## Data on crystals that contain molybdenum: elastic constant C33, density and elastic constant C44

For each of 10 crystals that contain molybdenum, the table gives the elastic constant C33, density and elastic constant C44 as calculated with SevenNet-0 in SevenNet 0.13.0.

| crystal | C33 (GPa) | density (g/cm³) | C44 (GPa) |
|---|---|---|---|
| CrMo2N (P6_3/mmc) | 502 | 8.8 | 4.66 |
| RhIr2Mo (P3m1) | 411 | 16.4 | 54.65 |
| VMoN2 (R-3m) | 365 | 7.6 | 71.00 |
| TiMo2Si2C5 (R3m) | 320 | 5.0 | 22.11 |
| TaPt6Mo (P-6m2) | 318 | 19.0 | 46.01 |
| NbMo2 (CdI2 type) | 315 | 9.5 | 38.68 |
| HfNbRu2Mo4 (P4/mmm) | 244 | 11.0 | 38.17 |
| ZrHfMoN3 (P3m1) | 234 | 9.9 | 10.82 |
| FeCo2MoP2 (P-62m) | 209 | 7.9 | 59.71 |
| Zr3Mo2 (R-3m) | 159 | 7.9 | 13.03 |

The values of density span the interval between TiMo2Si2C5, with 5.0 g/cm³, and TaPt6Mo, with 19.0 g/cm³. In this table the density and the elastic constant C33 show no clear relation.